This table holds calculated values of the elastic constant C11, bulk modulus and elastic constant C44 for 19 crystals of the Cu3Au type, obtained with PET-OMat-S in UPET. Unlike the other values, the mean atomic mass follows from the formula and requires no calculation.

| crystal | C11 (GPa) | mean atomic mass (u) | bulk modulus (GPa) | C44 (GPa) |
|---|---|---|---|---|
| Li3Cu | 23.8 | 21 | 20.69 | 14.46 |
| LaTl3 | 60.8 | 188 | 43.30 | 23.72 |
| La3Al | 50.6 | 111 | 35.54 | 25.17 |
| ScAl3 | 167.6 | 31 | 83.43 | 58.72 |
| LuAl3 | 162.4 | 64 | 79.04 | 62.59 |
| ZrZn3 | 112.7 | 72 | 92.38 | 67.78 |
| FeCu3 | 154.3 | 62 | 131.44 | 70.12 |
| Fe3Au | 147.2 | 91 | 127.81 | 73.61 |
| Cu3Pd | 195.2 | 74 | 154.67 | 84.02 |
| Ta3Cu | 179.1 | 152 | 178.73 | 86.31 |
| ZrRu3 | 288.9 | 99 | 210.61 | 97.89 |
| NiMo3 | 228.3 | 87 | 218.77 | 121.98 |
| Co3Pd | 238.7 | 71 | 167.86 | 123.45 |
| AgMo3 | 250.7 | 99 | 203.50 | 144.50 |
| Fe3Ni | 132.1 | 57 | 106.86 | 146.57 |
| Co3W | 374.6 | 90 | 255.15 | 163.37 |
| Ru3Mo | 394.3 | 100 | 282.88 | 194.39 |
| HfIr3 | 415.0 | 189 | 270.76 | 200.63 |
| NbIr3 | 475.1 | 167 | 290.30 | 236.74 |

The bulk modulus ranges from 20.69 GPa for Li3Cu to 290.30 GPa for NbIr3. Crystals with a higher elastic constant C11 tend to have a higher bulk modulus as well, though the relation is not strict. An exception is ScAl3: its elastic constant C11 of 167.6 GPa is higher than that of Fe3Au (147.2 GPa), while its bulk modulus of 83.43 GPa is lower than that of Fe3Au (127.81 GPa). Averaged over the 3 crystals that contain aluminium, the bulk modulus is 66.00 GPa, compared with 172.23 GPa for the rest.